Results for crystals of space group I4mm that contain germanium: density of states near the Fermi level, lattice parameter a and formation energy

Using SIESTA at the PBE level, we obtain the density of states near the Fermi level, lattice parameter a and formation energy of 8 crystals of space group I4mm that contain germanium, listed in the table. These results say nothing about whether all the crystals can be made. Some of them have never left the page.

| crystal | DOS within 0.2 eV of the Fermi level (states/eV per atom) | a (Å) | formation energy (eV/atom) |
|---|---|---|---|
| BaNi2GePb | 0.720 | 4.44 | -0.2747 |
| BaInNi2Ge | 0.619 | 4.44 | -0.3046 |
| BaNi2GeSn | 0.711 | 4.40 | -0.3868 |
| BaNi2SiGe | 0.614 | 4.20 | -0.4864 |
| WSiGe | 0.184 | 3.29 | -0.0752 |
| NbW2Si5Ge | 0.219 | 3.26 | -0.3196 |
| W2MoSi5Ge | 0.113 | 3.25 | -0.3030 |
| TiW2Si5Ge | 0.240 | 3.24 | -0.3249 |

The 4 crystals that contain nickel have a mean lattice parameter a of 4.37 Å, and the others have one of 3.26 Å. The table shows a tendency for the lattice parameter a to increase with the density of states near the Fermi level. A comparison of TiW2Si5Ge and WSiGe runs against this tendency. TiW2Si5Ge has the higher density of states near the Fermi level of the two (0.240 states/eV per atom against 0.184 states/eV per atom), while its lattice parameter a (3.24 Å) is smaller than that of WSiGe (3.29 Å).